**Point defects in crystals that contain osmium compared by defect formation energy and maximum shift of a host atom**

Here 6 point defects in crystals that contain osmium are set side by side by their defect formation energy and maximum shift of a host atom. Every value was computed with SevenNet-0 using SevenNet.

| crystal | crystal structure | defect | defect formation energy (eV) | max. shift of a host atom (Å) |
|---|---|---|---|---|
| OsMo3 | Pm-3n | Os vacancy, cell of 31 atoms | 1.81 | 0.01 |
| Nb3Os | Pm-3n | Os vacancy, cell of 31 atoms | 2.47 | 0.02 |
| RuOsAs4 | P2/m | As vacancy (next to 1 As, 2 Os and 1 Ru), cell of 23 atoms | 1.88 | 0.18 |
| CsOs2O6 | Fd-3m | Cs vacancy, cell of 35 atoms | 3.18 | 0.21 |
| ZrOs2 | P6_3/mmc | Zr vacancy, cell of 35 atoms | 2.59 | 0.22 |
| Os3Sn15O14 | Cm | Sn vacancy (site 5 of 11), cell of 31 atoms | 2.88 | 0.51 |

The defect formation energy spans a range from 1.81 eV for the Os vacancy in OsMo3 up to 3.18 eV for the Cs vacancy in CsOs2O6. Broadly speaking, a larger maximum shift of a host atom goes hand in hand with a higher defect formation energy in this table. The As vacancy in RuOsAs4 and the Os vacancy in Nb3Os go against the tendency: the As vacancy in RuOsAs4 has the larger maximum shift of a host atom of the two (0.18 Å against 0.02 Å), while its defect formation energy is lower (1.88 eV against 2.47 eV).

The defect energies assume neutral defects and atoms that are exchanged with the pure elements.